We calculated the minimum direct gaps of 11 crystals of space group R-3m. The method was LDA, and the program was Quantum ESPRESSO 7.5. The results are in the table. Before these calculations, the structures were relaxed with rev-vdW-DF2. Unlike the other columns, the mean atomic mass was not computed. It was derived from the formula.

```
crystal	mean atomic mass (u)	minimum direct gap (eV)
La2GeI2	120.85	0.301
GeBi2Te4	143.00	0.461
BaGeI2F2	83.63	1.605
CdPtCl6	65.02	1.624
MgPbI4	123.18	1.759
SnPbI4	138.92	1.774
SrMgI4	103.25	2.022
GePbI2F2	95.27	2.026
HfCdCl6	62.95	3.592
ZnCl2	45.43	3.962
MgCl2	31.74	5.116
```

The minimum direct gap was largest for MgCl2 (5.116 eV) and smallest for La2GeI2 (0.301 eV). A higher mean atomic mass generally went with a smaller minimum direct gap. This was a tendency, not a strict rule. SnPbI4 went against this. Its mean atomic mass was higher than that of BaGeI2F2 (138.92 u against 83.63 u). Yet its minimum direct gap was larger: 1.774 eV against 1.605 eV. Among the crystals that contain chlorine, 4 in all, the minimum direct gap averaged 3.574 eV. The remaining crystals averaged 1.421 eV.